# Lattice parameter a and band gap of crystals of space group I4/mcm that contain chlorine

With PBEsol in VASP 6.6.1, the lattice parameter a and band gap were calculated for 10 crystals of space group I4/mcm that contain chlorine. The results are listed in the table.

```
crystal,a (Å),band gap (eV)
KHCl2,6.8510,5.46
Cs3MgCl5,9.1026,4.51
Cs3ZnCl5,9.1315,4.38
Rb3ZnCl5,8.7325,4.25
K3ZnCl5,8.3981,4.19
Na3ZnCl5,7.6308,3.58
Cs3CdCl5,9.0794,3.55
ZnTl3Cl5,8.2137,3.08
CsPbCl3,7.7719,2.07
La3In4Cl,8.6234,0.00
```

At the top of the range in band gap stands KHCl2, with 5.46 eV. At the bottom stands La3In4Cl, with 0.00 eV. For these crystals, the band gap cannot be told from the lattice parameter a. No clear relation is found. Consider Na3ZnCl5 3.58 eV, K3ZnCl5 4.19 eV, Rb3ZnCl5 4.25 eV, Cs3ZnCl5 4.38 eV. One element is replaced by the next one down its group. The band gap rises every time. It is known that PBEsol usually gives band gaps smaller than those measured.